Computed density of states near the Fermi level and substitution energy of selected bismuth-doped crystals

Calculations with rev-vdW-DF2 in VASP 6.6.1 supplied the density of states near the Fermi level and substitution energy shown below for 15 bismuth-doped crystals.

```
crystal      crystal structure                                                              defect  DOS within 0.4 eV of the Fermi level (states/eV per atom)  substitution energy (eV)
SnO                     P4/nmm                                          Bi-doped, cell of 32 atoms                                                      0.094                     1.407
ZrHfTeSe3                 P3m1                                          Bi-doped, cell of 24 atoms                                                      0.282                     1.417
ZnSiAsP                    R3m                                          Bi-doped, cell of 28 atoms                                                      0.319                     2.021
TaWS4                    P-6m2                                          Bi-doped, cell of 24 atoms                                                      0.257                     5.285
TaWSe3S                   P3m1                                          Bi-doped, cell of 24 atoms                                                      0.352                     2.769
SnTeS                     P3m1                                          Bi-doped, cell of 24 atoms                                                      0.510                    −0.229
TiMo3Te5Se3               P3m1                                          Bi-doped, cell of 36 atoms                                                      0.341                     1.710
HfVTe4                    P2/m                                          Bi-doped, cell of 24 atoms                                                      0.554                     1.085
TaTeSe                   P-6m2                                          Bi-doped, cell of 24 atoms                                                      0.665                     2.130
TaWMo2Se8                P-6m2                                          Bi-doped, cell of 36 atoms                                                      0.315                     4.184
TaWTe2Se2                 P3m1  Bi-doped, +2% biaxial strain in the (0001) plane, cell of 24 atoms                                                      0.422                     2.229
GaGe2SbTe5                P3m1                                          Bi-doped, cell of 36 atoms                                                      0.337                    −0.167
NbMoSe4                  P-6m2                                          Bi-doped, cell of 24 atoms                                                      0.652                     4.183
NbWTe4                   P-6m2                                          Bi-doped, cell of 24 atoms                                                      0.469                     1.155
Ti2SnS6                  P-31m                                          Bi-doped, cell of 27 atoms                                                      0.342                     3.879
```

- Of the crystals listed, Bi-doped TaWS4 has the highest substitution energy, at 5.285 eV, and Bi-doped SnTeS the lowest, at −0.229 eV.
- Within this set, knowing the density of states near the Fermi level of a crystal says little about its substitution energy.
- The 8 crystals that contain tellurium have a mean substitution energy of 1.166 eV, against 3.390 eV for the others.

The defects considered carry no charge, and their energies assume atoms are exchanged with the pure elements.